We calculate the volume per atom, band gap and formation energy of 20 crystals of space group P1 with PBEsol, running VASP, and collect the results in this table. The mean atomic mass does not come from the calculations. It follows directly from the formula. Band gaps calculated with PBEsol usually come out smaller than measured ones.

```
crystal        mean atomic mass (u)  volume per atom (Å³)  band gap (eV)  formation energy (eV/atom)
Si10Ge5C                      41.00                  19.3            0.0                        0.11
Al4B4Sb2As5P                  50.02                  18.7            0.0                        0.04
ZnBePb2As4                    98.56                  24.7            0.0                        0.03
AlIn3Bi2P2                   106.42                  29.5            0.0                       -0.03
Zn4Sn4Sb2AsP5                 75.60                  24.6            0.2                       -0.11
HfW3Se8                      113.48                  19.4            0.0                       -0.30
AlGaAsN                       46.41                  16.3            0.0                       -0.32
Zn12Te10SeS                   90.48                  26.6            1.1                       -0.44
Cd4TeSeS2                     90.04                  27.8            0.5                       -0.52
Al4Co2CuPt                    60.55                  12.8            0.0                       -0.57
Al2Ga3InN6                    38.50                  11.7            2.0                       -0.80
Zr3Si6Ge3N16                  31.58                  12.4            2.8                       -0.96
Y2AlGa3N6                     41.50                  12.9            2.4                       -1.08
Cs3P2Br4Cl5                   68.40                  30.5            1.7                       -1.25
HfSiGe2N4O2                   43.99                  14.7            3.1                       -1.27
Ba2Se3S                       90.61                  31.1            0.6                       -1.42
Mg4SiGe2SnO12                 29.06                  11.0            0.6                       -2.20
TaNbV2O10                     38.27                  12.9            1.6                       -2.57
Ta3NbO10                      56.84                  12.0            2.9                       -2.87
ZrHfSiO6                      43.75                  20.3            4.7                       -3.13
```

The band gap and the formation energy tend to move in opposite directions: a larger band gap usually comes with a lower formation energy. Zr3Si6Ge3N16 and Mg4SiGe2SnO12 run against this tendency: Zr3Si6Ge3N16 has the larger band gap (2.8 eV against 0.6 eV), yet its formation energy is higher (-0.96 eV/atom against -2.20 eV/atom). One more exception comes from Al2Ga3InN6 and Ba2Se3S. Although Al2Ga3InN6 has the larger band gap, 2.0 eV compared with 0.6 eV, its formation energy of -0.80 eV/atom is higher than the -1.42 eV/atom of Ba2Se3S. For the 5 crystals that contain oxygen, the band gap averages 2.6 eV, compared with 0.8 eV for the rest.